**Calculated density, mean nearest-neighbour distance and formation energy for crystals that contain germanium**

The table below lists density, mean nearest-neighbour distance and formation energy for 11 crystals that contain germanium. All values were calculated with r2SCAN in the unnamed plane-wave code.

```
crystal            density (g/cm³)  mean nearest-neighbour distance (Å)  formation energy (eV/atom)
SrGa2Ge2O8 (P-3)              4.21                               1.8071                       −2.18
Si2Ge3C (P3m1)                4.38                               2.1964                        0.40
Si3Ge3Sn2 (P3m1)              4.55                               2.4705                        0.12
MgTiGeSnO6 (R3)               5.07                               1.9823                       −2.26
SrZn2Ge2 (I4/mmm)             5.96                               2.7185                       −0.42
Zn3GeO4 (P4/mmm)              6.46                               2.0997                       −1.19
Zr2Ge2SeO (P4mm)              6.82                               2.5628                       −1.30
ZrMoGe2 (R-3m)                7.50                               2.6070                       −0.20
SrLaPd4Ge4 (Pmmn)             7.95                               2.6751                       −0.81
ThCu2Ge2 (P4/nmm)             9.53                               2.5773                       −0.52
TaSiGe (I4mm)                10.19                               2.7173                       −0.24
```

The mean nearest-neighbour distance ranges from 1.8071 Å for SrGa2Ge2O8 to 2.7185 Å for SrZn2Ge2. Sorting by mean nearest-neighbour distance roughly sorts by density too. A larger mean nearest-neighbour distance mostly means a higher density. SrZn2Ge2 and ThCu2Ge2 go against this. SrZn2Ge2 has the larger mean nearest-neighbour distance (2.7185 Å against 2.5773 Å), yet its density is lower: 5.96 g/cm³ against 9.53 g/cm³. SrZn2Ge2 (2.7185 Å) and TaSiGe (2.7173 Å) are close in mean nearest-neighbour distance. Their density values, 5.96 g/cm³ and 10.19 g/cm³, are well apart.